# Calculated minimum direct gaps of crystals that contain tungsten

For 8 crystals that contain tungsten, the minimum direct gaps were calculated with G0W0@PBE using VASP 6.6.1. The results are tabulated below. Structure relaxation had been done earlier with PBEsol. Unlike the other columns, the mean atomic mass came from the formula rather than from the calculations.

```
crystal   structure  mean atomic mass (u)  minimum direct gap (eV)
Li2WPbO6       P4/m                  50.1                      0.6
WTeO6        P4/mmm                  50.9                      2.7
WN2        P6_3/mmc                  70.6                      2.1
WSiO5            Pm                  41.7                      4.4
Ba2ZnWO6      Fm-3m                  62.0                      4.4
MgZnW2O8         P2                  48.8                      4.7
WMoO6          Pmm2                  47.0                      1.3
WO3          P4/nmm                  58.0                      1.1
```

No clear relation between the mean atomic mass and the minimum direct gap appeared in this table. For Li2WPbO6 the mean atomic mass was 50.1 u and the minimum direct gap 0.6 eV. For WTeO6 the mean atomic mass was close, at 50.9 u, but the minimum direct gap was 2.7 eV.